Crystals of three elements: band gaps

For 8 crystals of three elements, band gaps were calculated with r2SCAN, using Quantum ESPRESSO. The results are tabulated below. All structures were relaxed with PBEsol before these calculations. The mass column is derived from the formula alone.

```json
[
  {"crystal": "HfTi2N3 (P-3m1)", "mean atomic mass (u)": 53, "band gap (eV)": 0.0},
  {"crystal": "ZrTiSi4 (Amm2)", "mean atomic mass (u)": 42, "band gap (eV)": 0.0},
  {"crystal": "CsRbCl2 (P4/mmm)", "mean atomic mass (u)": 72, "band gap (eV)": 5.7},
  {"crystal": "Zr2HfN4 (Imma)", "mean atomic mass (u)": 60, "band gap (eV)": 0.9},
  {"crystal": "AlW3C2 (P6_3/mmc)", "mean atomic mass (u)": 100, "band gap (eV)": 0.0},
  {"crystal": "Sc3Ag2Ir (P-3m1)", "mean atomic mass (u)": 90, "band gap (eV)": 0.0},
  {"crystal": "CrAuS2 (R-3m)", "mean atomic mass (u)": 78, "band gap (eV)": 1.0},
  {"crystal": "LiAlS2 (P3m1)", "mean atomic mass (u)": 25, "band gap (eV)": 2.2}
]
```

Band gap and mean atomic mass show no clear relation in this table.